The following table contains the band gaps of 6 crystals of space group P-4m2. None of the values are measured. They were obtained from calculations with PBE+D3(BJ) in PySCF. All structures had first been relaxed using PBEsol, and these calculations start from the relaxed geometries. Unlike the other columns, the mean atomic mass is not calculated but is fixed by the chemical formula.

| crystal | mean atomic mass (u) | band gap (eV) |
|---|---|---|
| AlBN2 | 16 | 3.06 |
| Ga2AsP | 61 | 1.08 |
| Al2SbAs | 63 | 0.81 |
| AlInAs2 | 73 | 0.73 |
| AlBAs2 | 47 | 0.68 |
| AlBP2 | 25 | 0.66 |

The mean atomic mass does not follow the band gap in any evident way here. The values of band gap span the interval between AlBP2, at 0.66 eV, and AlBN2, at 3.06 eV.